Calculated net spin moment per atom and formation energy of crystals that contain iron

The net spin moment per atom and formation energy of 18 crystals that contain iron were obtained from PBE calculations run in VASP 6.6.1, and the results are tabulated here.

| crystal | structure | net moment per atom (μB) | formation energy (eV/atom) |
|---|---|---|---|
| Hf3Fe4Si6 | I4/mmm | 0.0 | -0.566 |
| Y3Fe3SiGe2 | P6_3/mmc | 0.0 | -0.443 |
| LaFe2CoSi2 | P6/mmm | 0.3 | -0.395 |
| Fe5CoSi5 | C2/m | 0.5 | -0.392 |
| Ti2MnFe | P4/mmm | 0.1 | -0.359 |
| MgFe2P | Pnma | 0.9 | -0.328 |
| Sc2Fe3Ru | P6_3/mmc | 0.7 | -0.310 |
| BaFe6Ni3As5 | P6_3/mmc | 0.0 | -0.298 |
| Lu3GaFe6Ni2 | P6_3/mmc | 1.0 | -0.235 |
| La5Al3Fe2 | Cmcm | 0.2 | -0.211 |
| Sc11Fe3Ir | Fm-3m | 0.0 | -0.208 |
| LiFeSn4 | I4/mcm | 0.0 | -0.083 |
| La7Fe2Pb | P4/mbm | 0.0 | -0.057 |
| Fe7Co4Pd3 | P4/mmm | 2.0 | -0.043 |
| Fe5Co2Pd3 | P4/mmm | 1.9 | -0.029 |
| VZn12Fe | Cmmm | 0.3 | 0.065 |
| SrMn12Fe | Fm-3c | 0.0 | 0.227 |
| FeRhC | Pnma | 0.4 | 0.345 |

Within this table, no clear connection was found between the net spin moment per atom of a crystal and its formation energy. The 4 crystals that contain cobalt had a mean net spin moment per atom of 1.2 μB, the others one of 0.3 μB.